Unnamed-code calculations with PBEsol gave the electron affinity, minimum direct gap, mean nearest-neighbour distance and surface energy of the 8 films that contain oxygen tabulated below.

```
crystal,crystal structure,film,electron affinity (eV),minimum direct gap (eV),mean nearest-neighbour distance (Å),surface energy (J/m²)
LaY3O6(11-20),P3m1,5.6 Å,1.374,2.7,2.181,1.38
HfTiO4(001),C2/m,14.4 Å,3.599,2.9,1.919,1.47
ZrGeO4(010),Cmmm,6.7 Å,5.653,1.9,1.909,0.90
LiTaO3(11-20),R3c,10.3 Å,3.335,3.5,1.891,1.32
AlGaO3(010),Cc,5.6 Å,4.012,3.2,1.720,1.10
CdO(001),P4_2/mnm,7.2 Å,5.284,0.6,2.103,0.96
CuScO2(11-20),R-3m,4.8 Å,1.987,2.1,1.862,1.21
SrBi2O6(11-20),P-31m,8.4 Å,6.115,0.8,2.107,1.02
```

LiTaO3(11-20) has the largest minimum direct gap in the table (3.5 eV), CdO(001) the smallest minimum direct gap (0.6 eV). A larger minimum direct gap tends to go with a higher surface energy.

The tendency fails for LiTaO3(11-20) compared with HfTiO4(001): minimum direct gap 3.5 eV against 2.9 eV, yet surface energy 1.32 J/m² against 1.47 J/m², so its surface energy is lower despite its larger minimum direct gap. Another exception concerns AlGaO3(010), whose minimum direct gap of 3.2 eV is larger than the 2.7 eV of LaY3O6(11-20), but whose surface energy of 1.10 J/m² is lower than the 1.38 J/m² of LaY3O6(11-20).